We calculated the volume per atom, density and formation energy of 8 crystals that contain arsenic. The method was MS2, and the program was VASP 6.6.1. The results are in the table.

| crystal | structure | volume per atom (Å³) | density (g/cm³) | formation energy (eV/atom) |
|---|---|---|---|---|
| Al3SbAsP | Cm | 23.95 | 3.6 | −0.4923 |
| Al2InSb2As | P3m1 | 28.80 | 4.7 | −0.2080 |
| Al3Ga2Sb4As | Imm2 | 27.68 | 4.7 | −0.2359 |
| AlGaSbAs | I2_12_12_1 | 25.63 | 4.8 | −0.3063 |
| Ga3SbAsP | Cm | 23.46 | 5.2 | −0.2698 |
| In3SbAsP | Cm | 29.36 | 5.4 | −0.1511 |
| In2SbAs | Cm | 31.39 | 5.6 | −0.1397 |
| MoAs | I4_1md | 15.93 | 8.9 | −0.2562 |

A higher formation energy generally went with a larger volume per atom. This was a tendency, not a strict rule. The tendency failed for MoAs and Al3SbAsP. MoAs had a higher formation energy (−0.2562 eV/atom against −0.4923 eV/atom). But its volume per atom of 15.93 Å³ was smaller than the 23.95 Å³ of Al3SbAsP. The highest formation energy belonged to In2SbAs. It came to −0.1397 eV/atom. The lowest belonged to Al3SbAsP, at −0.4923 eV/atom.